Calculated values of maximum shift of a host atom and outward shift of the neighbours for 8 point defects in crystals that contain tellurium are collected in the table. The calculations used r2SCAN+rVV10 in VASP.

\begin{tabular}{lrrrr}
\hline
crystal & crystal structure & defect & max. shift of a host atom (Å) & mean outward shift of neighbours (Å) \\
\hline
TaMoTe2Se2 & P3m1 & Te-on-Se antisite (next to 3 Mo), cell of 24 atoms & 0.1 & 0.05 \\
ScGeBi3Te7 & P3m1 & Bi vacancy (site 2 of 3), cell of 35 atoms & 0.2 & 0.00 \\
GeBi3SbTe7 & P3m1 & Bi-on-Te antisite (site 2 of 7), cell of 36 atoms & 0.1 & -0.03 \\
Mo4Te5Se3 & Pm & Mo vacancy (site 2 of 4), cell of 23 atoms & 0.4 & -0.04 \\
GeSb2Te4 & R3m & Sb vacancy (site 2 of 2), cell of 27 atoms & 0.4 & -0.05 \\
ZrPtTeS3 & P3m1 & S-on-Te antisite, cell of 24 atoms & 0.2 & -0.05 \\
Mo4Te6SeS & P3m1 & Mo vacancy (site 2 of 4), cell of 35 atoms & 0.1 & -0.09 \\
SnSb2Te4 & R-3m & Te vacancy (3-fold site), cell of 27 atoms & 0.1 & -0.10 \\
\hline
\end{tabular}

Of the crystals in the table, the Te-on-Se antisite in TaMoTe2Se2 has the largest outward shift of the neighbours, 0.05 Å, and the Te vacancy in SnSb2Te4 the smallest outward shift of the neighbours, -0.10 Å. In this table the maximum shift of a host atom and the outward shift of the neighbours show no clear relation.